I ran LDA calculations in Quantum ESPRESSO for 12 elemental crystals, and the table below gives the elastic constant C12, volume per atom, density and Fermi velocity that came out of them.

```
crystal   C12 (GPa)  volume per atom (Å³)  density (g/cm³)  mean Fermi velocity (×10⁵ m/s)
Co (hcp)        213                 10.00             9.79                            3.92
Co (fcc)        221                 10.06             9.73                            3.85
Cu (fcc)        171                 10.88             9.70                           11.11
V (bcc)         158                 12.54             6.75                            4.25
Ru (fcc)        267                 13.14            12.78                            7.08
Pd (fcc)        206                 14.21            12.44                            3.06
Mo (bcc)        180                 15.04            10.59                            8.16
Ti (fcc)        110                 16.05             4.95                            3.77
Au (bcc)        197                 16.58            19.73                           14.22
Sn (bcc)         65                 25.32             7.79                           15.14
Tl (bcc)         42                 27.16            12.50                           13.02
Pb (fcc)         48                 28.92            11.90                           14.59
```

The elastic constant C12 tends to move opposite to the volume per atom, in the sense that crystals whose volume per atom is larger mostly have a lower elastic constant C12. An example that does not follow the pattern is Pd, whose volume per atom of 14.21 Å³ exceeds the 10.88 Å³ of Cu, while the elastic constant C12 of Pd (206 GPa) is higher than that of Cu (171 GPa). I also found Au and V running the other way. The volume per atom of Au is larger than that of V, 16.58 Å³ versus 12.54 Å³, and yet the elastic constant C12 of Au is higher, at 197 GPa versus 158 GPa.